Band gaps of crystals that contain lead

The table covers 9 crystals that contain lead. Its columns give the band gaps, as calculated with LDA in PySCF. The geometries come from an earlier relaxation with PBE. The mean atomic mass was not computed in the calculations. It is derived from the formula.

```
crystal             band gap (eV)  mean atomic mass (u)
HfTiPb2O6 (P4/mmm)          2.073                    74
NbAlPb2O6 (P4/mmm)          0.902                    63
PbTe (rock salt)            0.715                   167
Pb3Te2Se (P-3m1)            0.576                   159
Pb2TeS (R-3m)               0.522                   144
Si7PbC8 (P3m1)              0.167                    31
GePb (zinc blende)          0.000                   140
GeSn2Pb (P3m1)              0.000                   129
CdPbO2 (P4/mmm)             0.000                    88
```

The table holds 3 crystals that contain oxygen. The mean band gap is 0.992 eV for these and 0.330 eV for the rest. The band gap does not follow the mean atomic mass in any clear way here.